**Calculated ionisation energy, minimum direct gap and mean nearest-neighbour distance for films that contain oxygen**

Below are the ionisation energy, minimum direct gap and mean nearest-neighbour distance of 14 films that contain oxygen, all calculated with RPBE using SIESTA.

| crystal | crystal structure | film | ionisation energy (eV) | minimum direct gap (eV) | mean nearest-neighbour distance (Å) |
|---|---|---|---|---|---|
| SiO2(100) | rutile | 6.3 Å | 8.610 | 4.396 | 1.7533 |
| ZrSiO4(110) | I4_1/amd | 7.0 Å | 7.490 | 4.098 | 1.7478 |
| GeO2(0001) | P3_221 | 9.6 Å | 8.047 | 3.369 | 1.7896 |
| ZrHfO4(001) | – | 8 Å, O at the surface | 6.076 | 3.351 | 2.0327 |
| ZnP2O6(001) | C2/c | 4.7 Å | 8.046 | 2.961 | 1.5865 |
| Ta2O5(010) | Cmmm | 6.6 Å | 5.322 | 2.854 | 1.9451 |
| SiGeO4(110) | I4_1md | 4.3 Å | 8.444 | 2.757 | 1.7725 |
| Zr3Hf3S4O8(001) | – | 8 Å, S at the surface | 6.768 | 2.139 | 2.1742 |
| TiO2(110) | rutile | 13.1 Å | 7.043 | 2.058 | 1.8821 |
| Zr3Hf3Se4O8(001) | – | 8 Å, Se at the surface | 6.301 | 1.560 | 2.2168 |
| Hf2Sn3O10(001) | – | 8 Å, Hf at the surface | 4.868 | 1.237 | 2.0133 |
| In2O3(10-11) | R-3c | 4.6 Å | 5.686 | 1.022 | 2.1297 |
| Si2Sn3O10(001) | – | 8 Å, Si at the surface | 7.692 | 0.459 | 1.8265 |
| SnO2(001) | – | 8 Å, Sn at the surface | 6.162 | 0.427 | 2.0405 |

In this set, Zr3Hf3Se4O8(001) has the largest mean nearest-neighbour distance and ZnP2O6(001) the smallest mean nearest-neighbour distance, with values of 2.2168 Å and 1.5865 Å. The ionisation energy and the mean nearest-neighbour distance tend to move in opposite directions in this set. An exception to this is Zr3Hf3S4O8(001). Its ionisation energy (6.768 eV) is higher than that of Ta2O5(010) (5.322 eV), yet its mean nearest-neighbour distance (2.1742 Å) is larger than the 1.9451 Å of Ta2O5(010). I found a further exception in Zr3Hf3Se4O8(001) and Hf2Sn3O10(001). The ionisation energy of Zr3Hf3Se4O8(001) is higher (6.301 eV versus 4.868 eV for Hf2Sn3O10(001)), but its mean nearest-neighbour distance is larger than that of Hf2Sn3O10(001) (2.2168 Å versus 2.0133 Å).